# Computed density and volume per atom across crystals that contain titanium

This brief covers 14 crystals that contain titanium. Their density and volume per atom were calculated with PBEsol, run in CP2K.

| crystal | density (g/cm³) | volume per atom (Å³) |
|---|---|---|
| TiN (Cm) | 4.969 | 10.339 |
| TiTaCo9W (P4mm) | 11.654 | 11.198 |
| SrTiO3 (P4mm) | 5.101 | 11.946 |
| TiTaNb2Co8 (R3m) | 10.159 | 12.070 |
| Ti2SnPb3O9 (P4/mmm) | 8.398 | 12.919 |
| TiSn2O6 (C2) | 5.348 | 13.153 |
| Ti2VWSi8 (C222) | 5.746 | 13.370 |
| Ti2SiGe (Pmmm) | 5.363 | 15.207 |
| TiAl6W (P4/mmm) | 5.362 | 15.236 |
| TiTaNb2Al8 (Cm) | 5.453 | 15.998 |
| Zr3TiS8 (Amm2) | 4.113 | 19.448 |
| TiO2 (P3_221) | 2.233 | 19.799 |
| BaTiSe3 (Amm2) | 5.509 | 25.447 |
| Ba2ZrTiSe6 (Fm-3m) | 5.502 | 26.790 |

- The volume per atom does not follow the density in any clear way here.
- To obtain density in g/cm³, divide the mean atomic mass (u) by the volume per atom (Å³) and multiply by 1.6605.
- The largest volume per atom belongs to Ba2ZrTiSe6 and the smallest volume per atom to TiN.
- A similar density does not mean a similar volume per atom. For TiTaNb2Al8 and BaTiSe3 the density is 5.453 g/cm³ and 5.509 g/cm³, but the volume per atom is 15.998 Å³ and 25.447 Å³.